Table of volume per atom, formation energy and density for crystals of space group I4mm

With PW91 in SIESTA, we calculate the volume per atom, formation energy and density of 10 crystals of space group I4mm and list them below. We obtain the mean atomic mass from the formula alone, not from the calculations.

```
crystal      volume per atom (Å³)  formation energy (eV/atom)  density (g/cm³)  mean atomic mass (u)
BaSrTi2O6                   12.81                     −3.2908              5.4                    42
HfWO5                       19.48                     −2.7007              5.4                    63
WMoO5                       17.85                     −1.9913              4.8                    51
WGeO5                       16.76                     −1.6624              4.8                    48
NbWO5                       18.58                     −2.3533              4.6                    51
VWO5                        16.69                     −2.2317              4.5                    45
Cs2HgPdICl5                 33.55                     −1.3154              4.3                    88
TiWO5                       17.70                     −2.4827              4.2                    45
Li4Zr3Ti                    20.82                      0.0991              3.5                    44
Li4ZrTi3                    19.12                      0.1068              2.9                    33
```

Where the formation energy is higher, the density tends to be lower. The tendency fails for WGeO5 against TiWO5: the formation energy of WGeO5 is higher (−1.6624 eV/atom versus −2.4827 eV/atom), and still its density is higher (4.8 g/cm³ versus 4.2 g/cm³).

As a rule, PW91 slightly overestimates volumes, which makes the densities slightly too low.